# Computed minimum direct gap, ionisation energy and mean nearest-neighbour distance for films that contain phosphorus

The table below lists the minimum direct gap, ionisation energy and mean nearest-neighbour distance of 10 films that contain phosphorus, all calculated with PBEsol in Quantum ESPRESSO.

```
crystal          crystal structure                     film  minimum direct gap (eV)  ionisation energy (eV)  mean nearest-neighbour distance (Å)
AlPO4(110)                  C222_1                   10.2 Å                      5.2                   8.163                               1.5784
AlGaPN(010)                     Cm                    3.5 Å                      2.8                   5.816                               1.9333
BP(110)                zinc blende                   19.2 Å                      1.4                   5.473                               1.9405
CsTlP2S6(100)                 Imm2                   10.6 Å                      1.6                   5.734                               2.2839
Al2GaAsP2(010)                   –  12 Å, As at the surface                      1.5                   5.285                               2.3589
Al3In2As4P(010)               Imm2                    4.1 Å                      1.6                   5.282                               2.4229
InP(110)               zinc blende                    4.2 Å                      1.8                   5.381                               2.4808
Mg3P2(111)                   Pn-3m                   13.8 Å                      1.2                   4.386                               2.5448
CaIn2P2(11-20)            P6_3/mmc                    8.0 Å                      0.6                   3.952                               2.5661
In2SbP(11-20)                 P3m1                    8.7 Å                      1.1                   4.976                               2.5921
```

On the whole, minimum direct gap and ionisation energy go together here: where the minimum direct gap is larger, the ionisation energy is usually higher too. Exceptions exist. For Al3In2As4P(010), the minimum direct gap is 1.6 eV and the ionisation energy 5.282 eV, for BP(110) they are 1.4 eV and 5.473 eV, so the minimum direct gap of Al3In2As4P(010) is larger while its ionisation energy is lower. Of all entries, AlPO4(110) has the largest minimum direct gap at 5.2 eV, and CaIn2P2(11-20) has the smallest minimum direct gap at 0.6 eV.